# Band gap and mean nearest-neighbour distance of crystals that contain fluorine

Listed here are 12 crystals that contain fluorine together with their band gap and mean nearest-neighbour distance. The values come from optB88-vdW calculations run in SIESTA 5.4.2. The mean atomic mass is not a result of the calculations. It follows directly from the formula.

```
crystal    structure  band gap (eV)  mean atomic mass (u)  mean nearest-neighbour distance (Å)
CaClF         P4/nmm            5.9                 31.51                                 2.56
TaBi2SbF2      P-6m2            0.0                126.44                                 2.83
CsGeI2F           Pm            1.2                 95.67                                 2.71
YAgF4           R-3m            2.4                 45.46                                 2.29
K2IrF6         P-3m1            0.0                 42.71                                 2.14
MgF2          rutile            6.9                 20.77                                 1.99
AgSbF4          R-3m            2.5                 50.94                                 2.34
CaF2            Pnma            7.7                 26.02                                 2.33
BaPbF6          R-3m            2.3                 57.31                                 2.20
AsF5        P6_3/mmc            3.9                 28.32                                 1.74
K2MgF4        I4/mmm            6.6                 25.50                                 2.18
SbF5        P6_3/mmc            3.3                 36.12                                 1.91
```

As a rule, the band gap is smaller where the mean atomic mass is higher, though the trend is not strict. Compare BaPbF6 with K2IrF6: the mean atomic mass is 57.31 u for BaPbF6 and 42.71 u for K2IrF6, so BaPbF6 has the higher mean atomic mass. Its band gap, however, is larger, 2.3 eV against 0.0 eV.